This table collects calculated values of Young's modulus, volume per atom and longitudinal speed of sound for 10 crystals of four elements. The calculations used PET-OMat-S as implemented in UPET 0.3.1.

| crystal | structure | Young's modulus (GPa) | volume per atom (Å³) | longitudinal speed of sound (km/s) |
|---|---|---|---|---|
| Li6MnCoN4 | I222 | 151.49 | 9.03 | 7.325 |
| Ti4CrWN6 | C2/m | 300.49 | 9.56 | 7.463 |
| Hf2TiNb2N5 | R3m | 313.48 | 11.05 | 6.523 |
| Co4Ir2WMo | Amm2 | 359.47 | 12.78 | 5.579 |
| Zr3CoNi4Si4 | Pm | 178.45 | 14.09 | 6.136 |
| Sc6TlSnB2 | Fm-3m | 148.90 | 20.39 | 5.762 |
| Al2Cu2Te3S | C2 | 64.20 | 25.34 | 4.265 |
| K2Na2PCl | Pmn2_1 | 17.21 | 29.68 | 3.540 |
| CaY2Te2Se2 | P2/m | 57.15 | 32.08 | 3.785 |
| Mg4Cd4Te5Se3 | Pm | 36.21 | 32.63 | 3.508 |

The volume per atom and the longitudinal speed of sound broadly run in opposite directions. The tendency does not hold for Ti4CrWN6 and Li6MnCoN4. Although the volume per atom is larger for Ti4CrWN6, at 9.56 Å³ compared with 9.03 Å³, its longitudinal speed of sound of 7.463 km/s is higher than the 7.325 km/s of Li6MnCoN4. Of all crystals in the table, Mg4Cd4Te5Se3 has the largest volume per atom, at 32.63 Å³. The smallest volume per atom belongs to Li6MnCoN4, at 9.03 Å³.